Results for point defects in crystals that contain silicon: substitution energy, distance to the site's neighbours and change in volume per atom

The table below gives the substitution energy, distance to the site's neighbours and change in volume per atom of 9 point defects in crystals that contain silicon, as calculated with PET-OMat-S in UPET 0.3.1.

```
crystal     crystal structure                      defect  substitution energy (eV)  mean distance to neighbours (Å)  change in volume (%)
SiO2                      R32   C-doped, cell of 27 atoms                      6.12                           1.3997                 -7.19
Si5Ge2SnC4               P3m1   B-doped, cell of 36 atoms                     -0.35                           2.0417                  0.96
SiGe                    I-4m2   B-doped, cell of 30 atoms                      0.62                           2.1142                 -2.91
Si4Ge5Sn                   Cm   B-doped, cell of 30 atoms                      0.74                           2.1537                 -2.88
Si3Ge5                   P3m1  Ga-doped, cell of 72 atoms                      0.23                           2.4300                  0.06
Si3GeSn                   R3m   P-doped, cell of 30 atoms                      0.27                           2.4504                  0.04
Cr2MoSi6                 C222  Ta-doped, cell of 36 atoms                      0.30                           2.6017                  0.79
SrAlSi                  P-6m2  Sb-doped, cell of 24 atoms                      0.13                           2.6579                  2.18
LaMg4Si3               P4/mmm  Ge-doped, cell of 32 atoms                     -0.34                           2.7499                  0.28
```

Of all crystals listed, C-doped SiO2 has the highest substitution energy, at 6.12 eV, and B-doped Si5Ge2SnC4 the lowest, at -0.35 eV. A tendency can be seen for the substitution energy to be lower where the change in volume per atom is larger. Against this tendency, Ta-doped Cr2MoSi6 has a larger change in volume per atom than Ga-doped Si3Ge5 (0.79 % against 0.06 %) and still a higher substitution energy (0.30 eV against 0.23 eV). Neutral defects were assumed throughout, with energies referred to exchange of atoms with the pure elements.